### Volume per atom and density for a set of crystals that contain oxygen

For 11 crystals that contain oxygen, volume per atom and density were calculated with SevenNet at the SevenNet-l3i5 level, and the results are collected below. Only the mean atomic mass does not come from the calculations, since it follows directly from the formula.

| crystal | volume per atom (Å³) | density (g/cm³) | mean atomic mass (u) |
|---|---|---|---|
| Si3CO8 (P3m1) | 15.319 | 2.026 | 18.7 |
| MoTeO6 (Pmm2) | 14.307 | 4.636 | 39.9 |
| Ti3Bi4O12 (I4/mmm) | 12.911 | 7.930 | 61.7 |
| TiVW2O10 (Pmm2) | 12.292 | 6.045 | 44.7 |
| Hf4Zn3SnO12 (Im-3) | 12.168 | 8.330 | 61.0 |
| GeSn3O8 (Immm) | 11.906 | 6.471 | 46.4 |
| HfTiMo2O8 (P2/m) | 11.900 | 6.352 | 45.5 |
| AlInO3 (P6_3/mmc) | 11.272 | 5.592 | 38.0 |
| MgGa2O4 (Imma) | 10.507 | 5.142 | 32.5 |
| HfSi2SnO8 (Cmm2) | 10.236 | 6.507 | 40.1 |
| MgGeO3 (I4/mcm) | 9.901 | 4.862 | 29.0 |

Ranked by density, Hf4Zn3SnO12 stands at the top with 8.330 g/cm³ and Si3CO8 at the bottom with 2.026 g/cm³. Where the mean atomic mass is higher, the density is usually higher too. For MoTeO6 and MgGa2O4, things go the other way: MoTeO6 leads in mean atomic mass with 39.9 u against 32.5 u, but its density is lower, at 4.636 g/cm³ compared with 5.142 g/cm³. Since density is mean atomic mass divided by volume per atom, the larger volume per atom of MoTeO6 (14.307 Å³ against 10.507 Å³ for MgGa2O4) makes it the less dense of the two, despite its heavier atoms. In the comparison of HfTiMo2O8 with HfSi2SnO8, we found a further exception. Here HfTiMo2O8 has the higher mean atomic mass (45.5 u versus 40.1 u for HfSi2SnO8), and still its density is lower (6.352 g/cm³ versus 6.507 g/cm³). For the rest of the table the mean density is 5.323 g/cm³, whereas the 3 crystals that contain tin average 7.103 g/cm³.